### Films that contain selenium: ionisation energy, band gap and mean nearest-neighbour distance

This table covers 7 films that contain selenium. For each one it gives the ionisation energy, band gap and mean nearest-neighbour distance. We calculated these with r2SCAN, using the unnamed plane-wave code.

```
crystal               crystal structure    film  ionisation energy (eV)  band gap (eV)  mean nearest-neighbour distance (Å)
Zn2CdHg3Se3S3(10-10)               P31m  18.5 Å                   5.802            1.0                                 2.43
CdSe(10-10)                    wurtzite   3.8 Å                   5.822            2.1                                 2.58
Pb5Te2Se2S(11-20)                   R3m   6.6 Å                   4.750            0.8                                 2.80
Cd5TeSeS3(11-20)                    R3m   4.2 Å                   6.015            2.4                                 2.52
BeCdHgSe3(11-20)                   P3m1   8.1 Å                   5.926            1.7                                 2.41
BeSe(110)                   zinc blende   3.7 Å                   6.631            4.0                                 2.13
SrAlGaSe4(100)                   P4/nbm  11.5 Å                   6.288            2.5                                 2.52
```

The ionisation energy is highest for BeSe(110), at 6.631 eV. It is lowest for Pb5Te2Se2S(11-20), at 4.750 eV. There is a trend in the table. Crystals with a larger band gap tend to have a higher ionisation energy. Compare CdSe(10-10) with BeCdHgSe3(11-20). The band gap is larger for CdSe(10-10) (2.1 eV) than for BeCdHgSe3(11-20) (1.7 eV). But the ionisation energy of CdSe(10-10) (5.822 eV) is lower than that of BeCdHgSe3(11-20) (5.926 eV). We split the table into two groups. The 3 crystals that contain sulfur have a mean ionisation energy of 5.522 eV. The others average 6.167 eV.